Band gap and effective electron mass of crystals of space group C2/m

The rows hold 7 crystals of space group C2/m. Their band gap and effective electron mass are calculated values, obtained with r2SCAN+rVV10 in VASP 6.6.1. All crystal structures had been relaxed with r2SCAN+D3(BJ) before these calculations.

| crystal | band gap (eV) | electron mass (mₑ) |
|---|---|---|
| BiCl | 0.704 | 0.21 |
| Bi6Te7Se2 | 0.733 | 0.13 |
| BiBr | 0.829 | 0.22 |
| BiI | 0.950 | 0.20 |
| PtSn2S6 | 1.514 | 0.46 |
| Al2GaTe3 | 1.630 | 0.36 |
| Ga2SeS | 1.646 | 0.18 |

Band gap and effective electron mass show no clear relation in this table. The largest band gap belongs to Ga2SeS (1.646 eV), and the smallest band gap to BiCl (0.704 eV). Down one group of the periodic table: BiCl 0.704 eV, BiBr 0.829 eV, BiI 0.950 eV. The band gap rises at each step. The band gap of Al2GaTe3 is 1.630 eV, that of Ga2SeS is 1.646 eV, nearly the same. The effective electron mass is 0.36 mₑ for Al2GaTe3 but 0.18 mₑ for Ga2SeS.